Crystals that contain oxygen: computed density of states near the Fermi level, maximum atomic spin moment, formation energy and degree of spin polarisation near the Fermi level

The following density of states near the Fermi level, maximum atomic spin moment, formation energy and degree of spin polarisation near the Fermi level of 15 crystals that contain oxygen were calculated with GPAW at the PBEsol level.

| crystal | DOS within 0.2 eV of the Fermi level (states/eV per atom) | max. spin moment of an atom (μB) | formation energy (eV/atom) | degree of spin polarisation (%) |
|---|---|---|---|---|
| Ti3VO6 (Pm) | 0.45 | 0.228 | −2.746 | 1.9 |
| La2ZrCoO6 (P4/mmm) | 0.18 | 0.443 | −2.840 | 21.6 |
| Ba2WMoO6 (Fm-3m) | 0.36 | 0.519 | −2.491 | 9.7 |
| CuSnO3 (R-3) | 0.56 | 0.622 | −1.126 | 99.7 |
| YTiO3 (R-3c) | 0.41 | 0.645 | −3.238 | 67.1 |
| HfV2O6 (C2) | 0.24 | 0.908 | −2.521 | 86.5 |
| BaRu2PbO6 (I-42m) | 0.51 | 1.090 | −1.411 | 5.7 |
| CaCo2O6 (P-31m) | 0.55 | 1.127 | −1.319 | 95.0 |
| VSeO (Pmn2_1) | 0.56 | 1.243 | −1.343 | 65.6 |
| ZrRuPb2O6 (I4/m) | 0.30 | 1.353 | −1.783 | 83.1 |
| BaHfFe2O6 (P4/mmm) | 0.52 | 1.861 | −1.982 | 53.4 |
| FeNiBi2O6 (R3) | 0.49 | 1.956 | −1.130 | 97.4 |
| Sr2TiFeO6 (P4/mmm) | 0.26 | 2.293 | −2.635 | 78.5 |
| BaSrMn2O5 (Pmmm) | 0.14 | 3.168 | −2.201 | 36.7 |
| BaYFeCuO5 (P4mm) | 0.24 | 3.430 | −2.153 | 10.0 |

As a rule, though not strictly, densities of states near the Fermi level and formation energies rise together in this table. YTiO3 and BaSrMn2O5 go against this tendency: YTiO3 has the higher density of states near the Fermi level (0.41 states/eV per atom against 0.14 states/eV per atom), yet its formation energy is lower (−3.238 eV/atom against −2.201 eV/atom).